Here are the calculated effective hole mass and mean nearest-neighbour distance of 15 crystals of two elements. Method: r2SCAN+D3(BJ), run in GPAW.

```json
[
  {"crystal": "Be2C (antifluorite)", "hole mass (mₑ)": 0.29, "mean nearest-neighbour distance (Å)": 1.871},
  {"crystal": "GaSe (R3m)", "hole mass (mₑ)": 0.31, "mean nearest-neighbour distance (Å)": 2.444},
  {"crystal": "Li2Te (antifluorite)", "hole mass (mₑ)": 0.49, "mean nearest-neighbour distance (Å)": 2.799},
  {"crystal": "BN (zinc blende)", "hole mass (mₑ)": 0.50, "mean nearest-neighbour distance (Å)": 1.559},
  {"crystal": "Li2Se (antifluorite)", "hole mass (mₑ)": 0.60, "mean nearest-neighbour distance (Å)": 2.575},
  {"crystal": "SI (Aea2)", "hole mass (mₑ)": 0.65, "mean nearest-neighbour distance (Å)": 2.232},
  {"crystal": "Li2S (antifluorite)", "hole mass (mₑ)": 0.74, "mean nearest-neighbour distance (Å)": 2.450},
  {"crystal": "CuI (P3m1)", "hole mass (mₑ)": 0.75, "mean nearest-neighbour distance (Å)": 2.593},
  {"crystal": "MgI2 (CdI2 type)", "hole mass (mₑ)": 0.76, "mean nearest-neighbour distance (Å)": 2.923},
  {"crystal": "ZrS2 (CdI2 type)", "hole mass (mₑ)": 0.78, "mean nearest-neighbour distance (Å)": 2.561},
  {"crystal": "PbI2 (CdI2 type)", "hole mass (mₑ)": 0.99, "mean nearest-neighbour distance (Å)": 3.241},
  {"crystal": "MgCl2 (R-3m)", "hole mass (mₑ)": 1.25, "mean nearest-neighbour distance (Å)": 2.496},
  {"crystal": "Ga2O3 (R-3c)", "hole mass (mₑ)": 1.37, "mean nearest-neighbour distance (Å)": 1.943},
  {"crystal": "Li2O (antifluorite)", "hole mass (mₑ)": 1.38, "mean nearest-neighbour distance (Å)": 1.984},
  {"crystal": "BaO (P4/nmm)", "hole mass (mₑ)": 1.72, "mean nearest-neighbour distance (Å)": 2.597}
]
```

Of all crystals here, BaO has the largest effective hole mass (1.72 mₑ) and Be2C the smallest effective hole mass (0.29 mₑ). The effective hole mass and the mean nearest-neighbour distance show no clear relation in this table. Crystals that contain oxygen (3 of them) average 1.49 mₑ in effective hole mass, the rest 0.68 mₑ. The effective hole mass goes down with each step down the group. The values are Li2O 1.38 mₑ, Li2S 0.74 mₑ, Li2Se 0.60 mₑ, Li2Te 0.49 mₑ.